For 17 crystals that contain zirconium, the elastic constant C33 and shear modulus were calculated with SevenNet-l3i5+D3(BJ), using SevenNet, and are listed in the table.

| crystal | C33 (GPa) | shear modulus (GPa) |
|---|---|---|
| Zr2SiGeO8 (I-4m2) | 428.32 | 84.5 |
| ZrS2 (CdI2 type) | 52.45 | 25.7 |
| ZrHfSiGeO8 (I-4m2) | 446.87 | 88.6 |
| Zr2SeS3 (P3m1) | 45.92 | 21.4 |
| CeZrS2O2 (R3m) | 50.49 | 16.8 |
| BaZrO3 (I4/mcm) | 301.82 | 67.8 |
| ZrO2 (P4_2/nmc) | 256.15 | 61.9 |
| ZrSe2 (CdI2 type) | 45.93 | 20.6 |
| ZrPbBr6 (P312) | 19.00 | 3.7 |
| Zr3HfS8 (R-3m) | 50.79 | 22.2 |
| Zr2BrN2Cl (R3m) | 46.65 | 24.9 |
| ZrHfGe2O8 (I-4m2) | 430.44 | 84.7 |
| ZrTiZn2O6 (R3) | 235.75 | 62.8 |
| Zr4HfO10 (I4/mmm) | 455.67 | 93.9 |
| Ba2Zr2Ti3O12 (R-3) | 131.88 | 59.0 |
| Zr2GeO6 (P-3m1) | 296.82 | 65.5 |
| Zr2Se3S (P3m1) | 51.31 | 21.9 |

On the whole, the elastic constant C33 and the shear modulus rise together: a higher elastic constant C33 mostly goes with a higher shear modulus. Compare CeZrS2O2 with Zr2SeS3: the elastic constant C33 is 50.49 GPa for CeZrS2O2 and 45.92 GPa for Zr2SeS3, so CeZrS2O2 has the higher elastic constant C33. Its shear modulus, however, is lower, 16.8 GPa against 21.4 GPa. Among these crystals, Zr4HfO10 has the highest elastic constant C33 (455.67 GPa) and ZrPbBr6 the lowest (19.00 GPa).